## The band gaps of crystals of space group P3m1 that contain phosphorus

Calculations with TASK in GPAW gave the band gaps of 9 crystals of space group P3m1 that contain phosphorus. These values are collected in the table. Before these calculations, the structures had been relaxed with r2SCAN. The mean atomic mass is not a calculated result. It follows from the formula.

```
crystal     mean atomic mass (u)  band gap (eV)
B3AsP2                      28.2           1.37
Ca2Mg4Bi3P                  83.5           1.67
Al6As3P2N                   38.6           1.47
Ga2AsP                      61.3           1.73
In8P7N                      71.8           0.65
In2AsP                      83.9           1.14
AlIn2AsP2                   65.6           1.81
Ga6As3P2N                   59.9           0.00
Al2AsP                      40.0           2.67
```

The mean atomic mass and the band gap are not clearly related here.